This table holds calculated defect formation energy and maximum shift of a host atom for 14 hydrogen interstitials, obtained with MACE-MPA-0 in MACE 0.3.16.

```
crystal     crystal structure                            defect  defect formation energy (eV)  max. shift of a host atom (Å)
Mg2ZnO3                 P-3m1  H interstitial, cell of 25 atoms                          2.11                          0.253
Li3N                 P6_3/mmc  H interstitial, cell of 25 atoms                          0.26                          0.086
Hf3TiO8                 I-42m  H interstitial, cell of 25 atoms                          0.40                          0.349
IrO2                   rutile  H interstitial, cell of 25 atoms                         -0.22                          0.266
ZrO2                 P4_2/mnm  H interstitial, cell of 25 atoms                          0.02                          0.330
HfVN2                   P-6m2  H interstitial, cell of 33 atoms                         -0.04                          0.247
HfSiGeSnO8              I-4m2  H interstitial, cell of 25 atoms                         -0.06                          0.469
HfN                 rock salt  H interstitial, cell of 33 atoms                          0.89                          0.152
GaInCu2O4               P-3m1  H interstitial, cell of 33 atoms                          0.47                          0.164
AlSb                       P1  H interstitial, cell of 31 atoms                          0.18                          0.273
Si2GeN4                 I-42d  H interstitial, cell of 29 atoms                          0.24                          0.112
MgZnO2                   R-3m  H interstitial, cell of 29 atoms                          1.61                          0.254
HfGe5N8                   I-4  H interstitial, cell of 29 atoms                         -0.25                          0.154
MgZn7O8                  P3m1  H interstitial, cell of 49 atoms                          0.88                          0.831
```

In this set, the defect formation energy did not follow the maximum shift of a host atom in any recognisable pattern.